## Sheets that contain copper: ionisation energy, electron affinity, energy above the bulk and minimum direct gap

This table records the ionisation energy, electron affinity, energy above the bulk and minimum direct gap calculated for 10 sheets that contain copper. VASP 6.6.1 was used with PBE+D3(BJ) throughout.

| crystal | form | ionisation energy (eV) | electron affinity (eV) | energy above the bulk (J/m²) | minimum direct gap (eV) |
|---|---|---|---|---|---|
| CuAgI2 | single layer | 5.005 | 3.2 | 0.337 | 1.8 |
| LiHf2CuSe5 | 2 layers | 4.582 | 4.2 | 0.569 | 0.3 |
| LiCuBr2 | 4 layers | 5.455 | 3.5 | 0.305 | 2.0 |
| CuTeBr | 2 layers | 5.130 | 4.2 | 0.409 | 1.0 |
| InCuP2Se6 | 2 layers | 5.647 | 4.8 | 0.292 | 0.8 |
| CuTe2Cl | single layer | 5.001 | 4.1 | 0.431 | 1.1 |
| Cu2WS4 | 4 layers | 5.676 | 4.3 | 0.403 | 1.5 |
| InCuTe2 | single layer | 4.595 | 3.8 | 0.455 | 0.8 |
| AlCuI4 | 2 layers | 4.737 | 4.2 | 0.263 | 0.8 |
| CuCl | 4 layers | 5.761 | 3.5 | 0.271 | 2.3 |

Crystals with a higher ionisation energy mostly had a larger minimum direct gap as well. One counterexample was InCuP2Se6, whose ionisation energy of 5.647 eV was higher than that of CuAgI2, at 5.005 eV. Its minimum direct gap, 0.8 eV, was nevertheless smaller than the 1.8 eV found for CuAgI2. The calculated ionisation energy was highest for CuCl (5.761 eV) and lowest for LiHf2CuSe5 (4.582 eV).